We calculated the density of states near the Fermi level, mean nearest-neighbour distance and formation energy of 7 crystals that contain germanium with PBEsol, using the unnamed code. The values are collected below.

| crystal | DOS within 0.2 eV of the Fermi level (states/eV per atom) | mean nearest-neighbour distance (Å) | formation energy (eV/atom) |
|---|---|---|---|
| BaAg2Ge2 (I4/mmm) | 0.355 | 2.7742 | −0.3828 |
| ThCr2Ge2 (I4/mmm) | 0.691 | 2.6080 | −0.3606 |
| GeSn (R3m) | 0.166 | 2.6037 | 0.0886 |
| Pt5Si3Ge2 (P4/mmm) | 0.388 | 2.6002 | −0.2676 |
| NbWSiGe (Pmm2) | 0.531 | 2.5711 | −0.1733 |
| Ni5Si3Ge2 (P4/mmm) | 0.344 | 2.4284 | −0.2931 |
| GeSn2C (Pmn2_1) | 0.093 | 2.2981 | 0.5405 |

- Of all entries, BaAg2Ge2 reaches the largest mean nearest-neighbour distance with 2.7742 Å, while GeSn2C stays at 2.2981 Å, the smallest value listed.
- Sorting by formation energy roughly reverses the order by mean nearest-neighbour distance: a higher formation energy mostly goes with a smaller mean nearest-neighbour distance.
- GeSn goes against this tendency. Its formation energy is higher than that of Ni5Si3Ge2 (0.0886 eV/atom against −0.2931 eV/atom), yet its mean nearest-neighbour distance is larger (2.6037 Å against 2.4284 Å).